**The density, formation energy and volume per atom of crystals that contain aluminium**

What follows is a table of 14 crystals that contain aluminium together with their density, formation energy and volume per atom. The values are not measured but calculated, using r2SCAN as implemented in VASP.

| crystal | density (g/cm³) | formation energy (eV/atom) | volume per atom (Å³) |
|---|---|---|---|
| AlN (P6_3/mmc) | 3.52 | -1.58 | 9.681 |
| ScAlO3 (R32) | 3.94 | -3.53 | 10.100 |
| ScNb2AlO8 (C222) | 4.34 | -3.20 | 12.299 |
| LaSc2AlO6 (P-3m1) | 4.45 | -3.34 | 13.137 |
| ZrAl2 (cubic Laves) | 4.58 | -0.61 | 17.559 |
| Al8Cu3Ag (C222) | 4.70 | -0.08 | 15.132 |
| Al2GaInSb4 (Cm) | 4.91 | -0.24 | 30.683 |
| ScAlGa4In2As8 (Pm) | 4.91 | -0.49 | 24.938 |
| AlIn3P2O10 (P1) | 4.97 | -2.27 | 12.391 |
| Nb3Al3C4 (P3m1) | 5.39 | 0.00 | 12.562 |
| InAlSb2 (C222) | 6.26 | 0.02 | 25.559 |
| Cr2AlGe (P6_3/mmc) | 6.48 | 0.34 | 13.042 |
| AlNi4 (I4/m) | 7.99 | -0.29 | 10.874 |
| AlGaFe2Co4 (P4/nmm) | 8.13 | -0.35 | 11.345 |

The density broadly follows the formation energy, so that crystals whose formation energy is higher tend to have a density that is higher too. A departure from this tendency is seen for Nb3Al3C4 and AlGaFe2Co4. Of the two, Nb3Al3C4 has the higher formation energy, 0.00 eV/atom compared with -0.35 eV/atom, whereas its density, 5.39 g/cm³, is lower than the 8.13 g/cm³ of AlGaFe2Co4. Averaged over the 4 crystals that contain scandium, the density comes to 4.41 g/cm³, compared with 5.69 g/cm³ for the remainder. Among these crystals the density is highest for AlGaFe2Co4, at 8.13 g/cm³, and lowest for AlN, at 3.52 g/cm³.